Calculated band gap and electron affinity of films that contain lead

The table lists the band gap and electron affinity of 9 films that contain lead. All values were calculated with r2SCAN in VASP. Structures were relaxed beforehand with PBEsol.

\begin{tabular}{lrrrr}
\hline
crystal & crystal structure & film & band gap (eV) & electron affinity (eV) \\
\hline
ZnPbS2(010) & Cm & 3.7 Å & 2.941 & 2.788 \\
CsPbI3(010) & Pnma & 7.1 Å & 2.841 & 3.251 \\
Pb2TeS(11-20) & R-3m & 4.4 Å & 1.787 & 3.194 \\
Pb2SeS(11-20) & P3m1 & 7.6 Å & 1.765 & 2.961 \\
Pb5SeS4(11-20) & R-3m & 8.4 Å & 1.516 & 3.266 \\
Pb5Te3Se2(010) & C2/m & 12.6 Å & 1.190 & 3.401 \\
SnPbSeS(11-20) & P3m1 & 6.2 Å & 0.909 & 4.034 \\
GePb2C(11-20) & R3m & 4.0 Å & 0.594 & 3.984 \\
PbS(110) & rock salt & 14.6 Å & 0.206 & 4.044 \\
\hline
\end{tabular}

A larger electron affinity usually goes with a smaller band gap here. This is a tendency, not a strict rule. CsPbI3(010) has a larger electron affinity than Pb2SeS(11-20), at 3.251 eV against 2.961 eV. Yet its band gap is larger, at 2.841 eV against 1.765 eV. CsPbI3(010) and Pb5SeS4(11-20) match closely in electron affinity (3.251 eV, 3.266 eV). Their band gap values of 2.841 eV and 1.516 eV do not. The largest electron affinity here is 4.044 eV, for PbS(110). The smallest is 2.788 eV, for ZnPbS2(010).